For each of 6 crystals of space group I-42m, the longitudinal speed of sound, band gap and lattice parameter c were calculated with LDA, using GPAW 26.7.0, and are entered in the table.

| crystal | longitudinal speed of sound (km/s) | band gap (eV) | c (Å) |
|---|---|---|---|
| In4SbP3 | 4.5 | 0.210 | 11.912 |
| In4AsP3 | 4.7 | 0.350 | 11.735 |
| Na4MgZn3As4 | 4.3 | 0.524 | 13.914 |
| InB3P4 | 8.1 | 0.572 | 9.555 |
| Na4Mg3ZnAs4 | 4.5 | 0.885 | 13.990 |
| Li2ZnSnS4 | 4.7 | 1.714 | 11.286 |

Where the longitudinal speed of sound is higher, the lattice parameter c tends to be smaller. Na4Mg3ZnAs4 goes against this: its longitudinal speed of sound is higher than that of Na4MgZn3As4 (4.5 km/s against 4.3 km/s), yet its lattice parameter c of 13.990 Å is larger than the 13.914 Å of Na4MgZn3As4. Calculated with LDA, band gaps usually come out smaller than in measurement.